### Maximum zone-centre phonon frequency without LO shift, minimum optical phonon frequency, formation energy and mean nearest-neighbour distance for a set of crystals that contain tin

Below are the maximum zone-centre phonon frequency without LO shift, minimum optical phonon frequency, formation energy and mean nearest-neighbour distance of 13 crystals that contain tin. All values come from r2SCAN calculations run in the unnamed plane-wave code.

| crystal | structure | max. phonon at Γ, no LO shift (cm⁻¹) | min. optical phonon at Γ (cm⁻¹) | formation energy (eV/atom) | mean nearest-neighbour distance (Å) |
|---|---|---|---|---|---|
| Sn2Pb3Se5 | R-3m | 154.44 | -35.7 | -0.570 | 3.049 |
| Ge5Sn3 | R3m | 268.97 | 34.2 | 0.091 | 2.555 |
| Ge3Sn | P-3m1 | 279.00 | 40.3 | 0.059 | 2.502 |
| GeSn | wurtzite | 236.57 | 41.3 | 0.048 | 2.649 |
| Cd2SnS3 | P-3m1 | 260.73 | 54.0 | -0.629 | 2.767 |
| SiSn | R-3m | 378.98 | 61.6 | 0.252 | 2.555 |
| AlCu2Sn3 | Fmm2 | 173.50 | 68.3 | 0.144 | 2.756 |
| AgAu2Sn | P-6m2 | 146.33 | 71.7 | 0.004 | 2.796 |
| CoAuSn | I4/mmm | 220.22 | 71.9 | 0.167 | 2.655 |
| Zn4SiSnO8 | I-4 | 867.55 | 81.2 | -1.884 | 1.833 |
| Zn2GeSnO6 | R3 | 665.05 | 119.4 | -1.713 | 1.935 |
| NiCuAgSn | F-43m | 183.51 | 129.5 | 0.053 | 2.685 |
| Ge3SnO8 | Immm | 855.23 | 133.6 | -1.789 | 1.898 |

Looking at the mean nearest-neighbour distance, Sn2Pb3Se5 comes out on top with 3.049 Å, and Zn4SiSnO8 comes last with 1.833 Å. There is a tendency for a higher maximum zone-centre phonon frequency without LO shift to come with a smaller mean nearest-neighbour distance, with some exceptions. One exception is Cd2SnS3 compared with CoAuSn: Cd2SnS3 has the higher maximum zone-centre phonon frequency without LO shift of the two (260.73 cm⁻¹ against 220.22 cm⁻¹), yet its mean nearest-neighbour distance is larger (2.767 Å against 2.655 Å). The phonon frequencies are listed with imaginary values shown as negative numbers. Any such value tells us the structure isn't stable in this form.